Electronic permittivity and lattice parameter a across crystals of space group R-3c

For 20 crystals of space group R-3c, the table gives the electronic permittivity and lattice parameter a as calculated with PBEsol in the unnamed code.

| crystal | electronic relative permittivity | a (Å) |
|---|---|---|
| TaHO3 | 6.6 | 4.64 |
| ZnCO3 | 3.5 | 4.66 |
| Al2O3 | 3.3 | 4.77 |
| TeO3 | 5.3 | 4.97 |
| CaCO3 | 2.8 | 4.99 |
| Ga2O3 | 4.4 | 5.00 |
| ScGaO3 | 5.0 | 5.25 |
| YAlO3 | 4.3 | 5.26 |
| LuGaO3 | 4.7 | 5.39 |
| InF3 | 2.4 | 5.41 |
| YGaO3 | 4.7 | 5.43 |
| LaGaO3 | 5.1 | 5.52 |
| Ga2C3N6 | 4.6 | 5.60 |
| ScF3 | 2.3 | 5.68 |
| Y2O3 | 4.2 | 5.75 |
| SrSnO3 | 4.5 | 5.75 |
| SrHfO3 | 4.5 | 5.78 |
| LaInO3 | 5.0 | 5.88 |
| In2C3N6 | 4.2 | 6.10 |
| Lu2S3 | 6.7 | 6.66 |

The electronic permittivity ranges from 2.3 for ScF3 to 6.7 for Lu2S3. No clear trend connects electronic permittivity with lattice parameter a in this table.